**Computed distance to the site's neighbours and change in volume per atom for a set of silicon-doped crystals**

The table lists the distance to the site's neighbours and change in volume per atom of 13 silicon-doped crystals, calculated with PBE in Quantum ESPRESSO.

```
crystal   crystal structure                                                               defect  mean distance to neighbours (Å)  change in volume (%)
GaIn3As4              P-43m                                           Si-doped, cell of 32 atoms                             2.45                  0.20
Al3NO3                 R-3m                                           Si-doped, cell of 28 atoms                             2.26                  7.54
Zr2SnC             P6_3/mmc                                           Si-doped, cell of 32 atoms                             2.50                  2.71
Sc3InN4              P4/mmm  Si-doped, −2.4% biaxial strain in the (001) plane, cell of 32 atoms                             2.60                  8.90
Ga3AlN4                  Pm                                           Si-doped, cell of 32 atoms                             2.27                  4.81
VAl3                 I4/mmm                                           Si-doped, cell of 36 atoms                             2.74                 −0.66
LaAl2Ge2              P-3m1                                           Si-doped, cell of 30 atoms                             2.54                 −0.45
GaMo3                 Pm-3n                                           Si-doped, cell of 32 atoms                             2.75                 −0.50
In2AsP                 C222    Si-doped, +1% biaxial strain in the (110) plane, cell of 32 atoms                             2.60                 −0.27
Ga4P3N                P-43m                                           Si-doped, cell of 32 atoms                             2.42                  3.72
AlRu2Mo             Heusler                                           Si-doped, cell of 32 atoms                             2.57                 −0.23
YPtBi          half-Heusler                                           Si-doped, cell of 24 atoms                             2.71                 −1.75
B3PN2                    Cm                                           Si-doped, cell of 36 atoms                             1.68                  6.64
```

Crystals with a larger change in volume per atom tend to have a smaller distance to the site's neighbours. Counter to this, Si-doped Sc3InN4 combines a larger change in volume per atom than Si-doped GaIn3As4 (8.90 % against 0.20 %) with a larger distance to the site's neighbours (2.60 Å against 2.45 Å). No crystal in the table exceeds Si-doped Sc3InN4 in change in volume per atom (8.90 %), and none falls below Si-doped YPtBi (−1.75 %).